Tin vacancies: outward shift of the neighbours and defect formation energy

The outward shift of the neighbours and defect formation energy below were calculated for 17 tin vacancies with r2SCAN, using VASP 6.6.1.

```
crystal,crystal structure,defect,mean outward shift of neighbours (Å),defect formation energy (eV)
GeSn3O8,Immm,"Sn vacancy (site 2 of 2), cell of 23 atoms",0.08,12.1
Cd2SnO4,spinel,"Sn vacancy, cell of 27 atoms",0.31,10.3
SiGe2Sn3N8,Imm2,"Sn vacancy (4-fold site), cell of 27 atoms",0.21,7.8
SnC,P6_3mc,"Sn vacancy (site 1 of 2), cell of 31 atoms",0.21,7.4
Nb3Sn,Pm-3n,"Sn vacancy, cell of 31 atoms",-0.03,4.7
Rb2Sn2O3,R-3m,"Sn vacancy, cell of 27 atoms",0.26,4.6
HfPdSn,half-Heusler,"Sn vacancy, cell of 23 atoms",0.02,4.3
Ge2Sn5C3,P3m1,"Sn vacancy (site 1 of 5), cell of 29 atoms",0.39,3.8
Si2GeSnC2,P3m1,"Sn vacancy, cell of 23 atoms",0.12,3.8
Si4GeSn,C222_1,"Sn vacancy, cell of 23 atoms",-0.07,3.5
ZrSn2S6,–,"Sn vacancy, sheet, cell of 26 atoms",-0.34,3.5
Cu2ZnSnS4,I-4,"Sn vacancy, cell of 31 atoms",-0.06,3.4
Si4Ge3Sn,Pmm2,"Sn vacancy, cell of 31 atoms",-0.37,3.1
Si5Ge3Sn2,Cm,"Sn vacancy (next to 4 Ge), cell of 29 atoms",-0.36,2.7
MgCuSn,half-Heusler,"Sn vacancy, cell of 23 atoms",0.14,2.3
Mn2AlGaSn2,P4mm,"Sn vacancy (next to 4 Al, 1 Ga and 4 Mn), cell of 23 atoms",-0.04,1.8
Ge3Sn,Cm,"Sn vacancy (next to 1 Ge and 3 Sn), cell of 23 atoms",-0.43,1.1
```

A larger outward shift of the neighbours tends to go with a higher defect formation energy. One exception is the Sn vacancy in Ge2Sn5C3 compared with the Sn vacancy in GeSn3O8: a larger outward shift of the neighbours (0.39 Å against 0.08 Å), but a lower defect formation energy (3.8 eV against 12.1 eV). Mean outward shift of the neighbours: 0.24 Å for the 3 crystals that contain carbon, -0.05 Å for the others. The largest outward shift of the neighbours belongs to the Sn vacancy in Ge2Sn5C3 at 0.39 Å, the smallest outward shift of the neighbours to the Sn vacancy in Ge3Sn at -0.43 Å.